### Crystals that contain hafnium: mean nearest-neighbour distance, minimum optical phonon frequency and formation energy

These are calculated values, not measured ones: mean nearest-neighbour distance, minimum optical phonon frequency and formation energy for 9 crystals that contain hafnium, computed with PET-MAD-S 1.6 using UPET.

| crystal | structure | mean nearest-neighbour distance (Å) | min. optical phonon at Γ (cm⁻¹) | formation energy (eV/atom) |
|---|---|---|---|---|
| CaHfN2 | R-3m | 2.2912 | 149 | -1.8521 |
| Zr2HfCN2 | Imm2 | 2.2904 | 137 | -1.7290 |
| Hf2CN | P4/mmm | 2.2907 | 136 | -1.5826 |
| HfTi3N2 | Amm2 | 2.1000 | 41 | -1.4373 |
| Hf3PtS8 | R-3m | 2.4781 | 35 | -1.4189 |
| Hf5NbC6 | C2/m | 2.2867 | 118 | -1.0700 |
| ZrHfMo2C4 | C2/m | 2.1935 | 75 | -0.5452 |
| ZrHf2WSi4 | Pmm2 | 2.6073 | -37 | -0.3504 |
| HfTaSi2 | Pmmm | 2.6308 | -124 | -0.3005 |

The minimum optical phonon frequency and the formation energy tend to move in opposite directions in this table. An exception to this is Hf5NbC6 compared with HfTi3N2. Its minimum optical phonon frequency is higher (118 cm⁻¹ against 41 cm⁻¹), and still its formation energy (-1.0700 eV/atom) is higher than that of HfTi3N2 (-1.4373 eV/atom). The mean minimum optical phonon frequency is 116 cm⁻¹ among the 4 crystals that contain carbon and 13 cm⁻¹ among the others. Read the negative values in the phonon table as imaginary frequencies. An imaginary frequency tells you the structure is not stable in this form.